We begin with a table of 7 crystals that contain selenium and their mean nearest-neighbour distances. The values come from calculations with TM, carried out in VASP. The column with the mean atomic mass is not calculated. Its values follow from the formula of each crystal.

```
crystal,mean atomic mass (u),mean nearest-neighbour distance (Å)
MgWSe4 (P2/c),87.34,2.4564
AlCd2CuSe4 (I-4),78.90,2.4602
AlCdCuHgSe4 (I-4),89.93,2.4630
MgHgSe2 (P-4m2),95.71,2.6012
BeCd5Te4Se2 (P3m1),103.28,2.6475
TeSe3 (R-3c),91.13,2.8197
Pb4TeSe3 (Cmmm),149.16,3.0772
```

Of all the crystals listed, Pb4TeSe3 has the largest mean nearest-neighbour distance, at 3.0772 Å. The smallest mean nearest-neighbour distance belongs to MgWSe4, at 2.4564 Å. There is a tendency in the table for the mean nearest-neighbour distance to be larger where the mean atomic mass is higher. The tendency is not without exceptions. Compare MgWSe4 with AlCd2CuSe4: the mean atomic mass of MgWSe4, 87.34 u, is higher than the 78.90 u of AlCd2CuSe4, and yet the mean nearest-neighbour distance of MgWSe4, 2.4564 Å, is smaller than that of AlCd2CuSe4, 2.4602 Å. The calculations describe each crystal as if it existed, but they do not show that it can be made, and some of these crystals exist only on paper.